### A table of calculated change in volume per atom, maximum gap near the Fermi level and distance to the site's neighbours for lead-doped crystals that contain iodine

Using VASP and PBE+D3(BJ), we determined the change in volume per atom, maximum gap near the Fermi level and distance to the site's neighbours of 6 lead-doped crystals that contain iodine. The table summarizes these results.

```
crystal,crystal structure,defect,change in volume (%),max. gap near the Fermi level (eV),mean distance to neighbours (Å)
BiI,C2/m,"Pb-doped, cell of 24 atoms",-0.5,0.36,3.204
Bi4I3Br,Cm,"Pb-doped, cell of 24 atoms",-0.2,0.41,3.195
Sb2SeSI2,P2_1/m,"Pb-doped, cell of 24 atoms",0.4,1.43,2.885
SbSI,Pnma,"Pb-doped, cell of 24 atoms",0.4,1.48,2.895
BiSbS2I2,Pmc2_1,"Pb-doped, cell of 24 atoms",0.0,1.57,2.871
SbI3,R-3,"Pb-doped, −0.5% biaxial strain in the (0001) plane, cell of 32 atoms",-0.1,2.06,3.165
```

The data showed a general tendency for the distance to the site's neighbours to be smaller where the change in volume per atom was larger. The tendency did not hold for Pb-doped SbSI compared with Pb-doped BiSbS2I2: with a larger change in volume per atom (0.4 % against 0.0 %), Pb-doped SbSI had a larger distance to the site's neighbours, 2.895 Å against 2.871 Å. The extremes of the distance to the site's neighbours were 3.204 Å for Pb-doped BiI and 2.871 Å for Pb-doped BiSbS2I2. Grouping the crystals showed a mean distance to the site's neighbours of 2.884 Å for the 3 that contain sulfur, against 3.188 Å for all others.